## Phosphorus-doped crystals: maximum gap near the Fermi level, distance to the site's neighbours and substitution energy

The table lists the maximum gap near the Fermi level, distance to the site's neighbours and substitution energy of 10 phosphorus-doped crystals, all calculated with PBEsol in VASP.

| crystal | crystal structure | defect | max. gap near the Fermi level (eV) | mean distance to neighbours (Å) | substitution energy (eV) |
|---|---|---|---|---|---|
| AlGa4Sb5 | Cm | P-doped, cell of 30 atoms | 0.30 | 2.414 | −0.35 |
| AlSb | zinc blende | P-doped, cell of 32 atoms | 1.05 | 2.427 | −0.61 |
| ZnCdSiO4 | I2_12_12_1 | P-doped, cell of 28 atoms | 0.67 | 2.212 | 5.16 |
| C | P6_3/mmc | P-doped, cell of 48 atoms | 2.55 | 1.712 | 5.91 |
| Ba2Bi2Se3O2 | C2/m | P-doped, cell of 27 atoms | 1.11 | 2.722 | 2.31 |
| Si13Ge3 | Cm | P-doped, cell of 32 atoms | 0.23 | 2.372 | 0.14 |
| Si2N2O | Cmc2_1 | P-doped, cell of 30 atoms | 3.18 | 2.188 | 6.60 |
| SiC | wurtzite | P-doped, cell of 48 atoms | 1.90 | 2.166 | 2.89 |
| Al2TeSe | – | P-doped, sheet, cell of 36 atoms | 1.27 | 2.365 | 1.68 |
| Al2In3As5 | Cm | P-doped, cell of 30 atoms | 0.48 | 2.507 | −0.09 |

Crystals with a larger distance to the site's neighbours mostly have a lower substitution energy. P-doped Ba2Bi2Se3O2 and P-doped AlGa4Sb5 break the tendency. The distance to the site's neighbours is larger for P-doped Ba2Bi2Se3O2 (2.722 Å, against 2.414 Å), while the substitution energy is higher for P-doped Ba2Bi2Se3O2 (2.31 eV, against −0.35 eV). Of all entries, P-doped Ba2Bi2Se3O2 shows the largest distance to the site's neighbours (2.722 Å), while P-doped C shows the smallest distance to the site's neighbours (1.712 Å). The defects are neutral, and their energies refer to atoms exchanged with the pure elements.